The minimum direct gaps of 10 crystals of three elements were obtained from evGW0@r2SCAN calculations performed with VASP and are collected in the table. Structural relaxation had been performed with r2SCAN before the calculations reported here. The column for the mean atomic mass is given by the formula and does not depend on the calculations.

```
crystal	mean atomic mass (u)	minimum direct gap (eV)
Al2TeSe4 (I4/m)	71	3.10
HfGeO4 (Cmmm)	53	3.90
MgTiO3 (R3c)	24	6.27
BeCd2Se3 (P3m1)	78	2.02
Ta3NbO10 (P1)	57	4.88
Ag3PS4 (I-42m)	60	2.47
HfTi7O16 (P1)	32	4.21
ZrHf3O8 (Amm2)	63	6.52
PNO (Cc)	20	8.62
Hf2GeN4 (P-3m1)	69	1.42
```

The minimum direct gap and the mean atomic mass are found to change in opposite directions in most cases. ZrHf3O8 goes against this: its minimum direct gap is larger than that of HfGeO4 (6.52 eV against 3.90 eV), yet its mean atomic mass is higher (63 u against 53 u).

For the 6 entries that contain oxygen, the minimum direct gap averages 5.73 eV. The remaining entries average 2.25 eV. The minimum direct gap ranges from 1.42 eV for Hf2GeN4 to 8.62 eV for PNO.